We consider 17 films with (11-20) faces. Their ionisation energy, band gap and electron affinity were computed in VASP 6.6.1 at the rSCAN level and are listed below. The geometries were not relaxed with the same method. They had been relaxed with PBEsol in advance.

| crystal | crystal structure | film | ionisation energy (eV) | band gap (eV) | electron affinity (eV) |
|---|---|---|---|---|---|
| RbKCl2(11-20) | R-3m | 11.3 Å | 6.055 | 5.03 | 1.027 |
| LiAlO2(11-20) | R-3m | 7.0 Å | 5.977 | 3.85 | 2.127 |
| Sc3C2F(11-20) | P-3m1 | 8.3 Å | 3.477 | 0.59 | 2.883 |
| Si2GeSn(11-20) | R3m | 8.2 Å, H-capped | 4.772 | 1.43 | 3.345 |
| Al2O3(11-20) | R-3 | 9.6 Å | 7.717 | 4.25 | 3.470 |
| SiPbC2(11-20) | R3m | 10.2 Å | 4.136 | 0.49 | 3.643 |
| ZnHgSeS(11-20) | P3m1 | 4.0 Å | 6.025 | 2.20 | 3.829 |
| AlInP2(11-20) | P3m1 | 8.0 Å | 5.882 | 2.04 | 3.837 |
| Sn2PbTe2Se(11-20) | P3m1 | 8.8 Å | 4.712 | 0.79 | 3.920 |
| AlGaSbAs(11-20) | P3m1 | 8.4 Å | 5.329 | 1.40 | 3.925 |
| AlInAs2(11-20) | R3m | 8.3 Å | 5.480 | 1.45 | 4.031 |
| Ge2SnSe3(11-20) | P3m1 | 8.0 Å | 4.949 | 0.88 | 4.067 |
| Ge2SnTe2Se(11-20) | P3m1 | 8.4 Å | 4.835 | 0.76 | 4.072 |
| BiSb(11-20) | R3m | 11.1 Å | 4.524 | 0.18 | 4.341 |
| Al2PN(11-20) | R3m | 5.2 Å | 5.458 | 1.10 | 4.356 |
| B2SbAs(11-20) | R3m | 8.9 Å | 5.082 | 0.44 | 4.639 |
| GaAlN2(11-20) | R-3m | 7.3 Å | 4.835 | 0.18 | 4.656 |

On the whole, the electron affinity is smaller where the band gap is larger. This is a tendency, not a law. Compare AlInAs2(11-20) and Sc3C2F(11-20). The band gap of AlInAs2(11-20) is larger, at 1.45 eV against 0.59 eV. Yet its electron affinity is larger: 4.031 eV against 2.883 eV. The electron affinity spans a range from 1.027 eV for RbKCl2(11-20) to 4.656 eV for GaAlN2(11-20).